Screening of crystals of space group P3m1: elastic constant C44 and bulk modulus

This table reports calculated elastic constant C44 and bulk modulus for 13 crystals of space group P3m1. All values come from PET-OMat-S calculations performed in UPET 0.3.1.

```
crystal       C44 (GPa)  bulk modulus (GPa)
HfNbCrN3          115.7              228.99
Ta2CrMoN4          24.2              212.08
HfNb3Mo2C3         64.3              209.69
MnCuPt             49.2              131.83
Y2ScAlIn4N8        45.0              121.20
In2Ni2Pd           28.9              105.99
Al3Ga4BAs4N4       49.1               94.74
GaIn2AsN2          31.6               86.85
Li3Cu5             16.5               70.68
NiCuSn3             4.0               64.24
GaIn5P6            28.3               59.82
Al3In3As5P         27.3               57.96
Zn2HgTe2S          15.8               42.52
```

With a bulk modulus of 228.99 GPa, HfNbCrN3 stands at the top of the set. Zn2HgTe2S stands at the bottom, with 42.52 GPa. For most pairs of crystals in the table, the one with the higher elastic constant C44 also has the higher bulk modulus. An exception is Al3Ga4BAs4N4. Its elastic constant C44 (49.1 GPa) is higher than that of Ta2CrMoN4 (24.2 GPa), yet its bulk modulus, 94.74 GPa, is lower than the 212.08 GPa of Ta2CrMoN4. Of the crystals in the table, 5 contain nitrogen. Their bulk modulus averages 148.77 GPa, against 92.84 GPa for the others.